Formation energy, lattice parameter a and net spin moment per atom in crystals of space group I4_1md that contain oxygen

For 6 crystals of space group I4_1md that contain oxygen, formation energy, lattice parameter a and net spin moment per atom were calculated with r2SCAN, using VASP 6.6.1. The table gives the results.

| crystal | formation energy (eV/atom) | a (Å) | net moment per atom (μB) |
|---|---|---|---|
| TiTaO4 | -3.1784 | 6.67 | 0.2 |
| HfVO4 | -3.2117 | 6.62 | 0.2 |
| TaVO4 | -2.9733 | 6.62 | 0.3 |
| TaCrO4 | -2.8436 | 6.59 | 0.5 |
| TiVO4 | -2.9924 | 6.45 | 0.2 |
| VSiO4 | -2.7655 | 6.05 | 0.2 |

Formation energy and lattice parameter a tend to move in opposite directions. A higher formation energy usually comes with a smaller lattice parameter a. Against the trend, TiTaO4 has a higher formation energy than HfVO4, -3.1784 eV/atom against -3.2117 eV/atom, and a lattice parameter a that is larger, 6.67 Å against 6.62 Å. TiTaO4 has the largest lattice parameter a in the table, 6.67 Å. VSiO4 has the smallest, 6.05 Å.